This table holds calculated density of states near the Fermi level and Fermi velocity for 8 crystals of space group R-3m. The calculations were done in SIESTA at the LDA level. The calculations used structures that had first been relaxed with PBE. The mean atomic mass is given by the formula of each crystal and was not computed.

| crystal | DOS within 0.2 eV of the Fermi level (states/eV per atom) | mean Fermi velocity (×10⁵ m/s) | mean atomic mass (u) |
|---|---|---|---|
| TiNb | 1.65 | 3.94 | 70.39 |
| HfNb | 1.48 | 4.79 | 135.70 |
| RhRu3 | 1.09 | 5.51 | 101.53 |
| Cu3Rh | 0.69 | 4.16 | 73.39 |
| ZrMoN2 | 0.55 | 4.76 | 53.80 |
| AlAuTe2 | 0.45 | 7.12 | 119.79 |
| ZrNbC2 | 0.32 | 6.21 | 52.04 |
| ZrHfC2 | 0.15 | 5.91 | 73.43 |

As a rule, the density of states near the Fermi level is lower where the Fermi velocity is higher, though the rule is not strict. One exception is HfNb. Its Fermi velocity is higher than that of Cu3Rh (4.79 ×10⁵ m/s against 4.16 ×10⁵ m/s), and still its density of states near the Fermi level, at 1.48 states/eV per atom, is higher than that of Cu3Rh, at 0.69 states/eV per atom. If we separate the 3 crystals that contain zirconium from the rest, their mean density of states near the Fermi level is 0.34 states/eV per atom, against 1.07 states/eV per atom for the rest.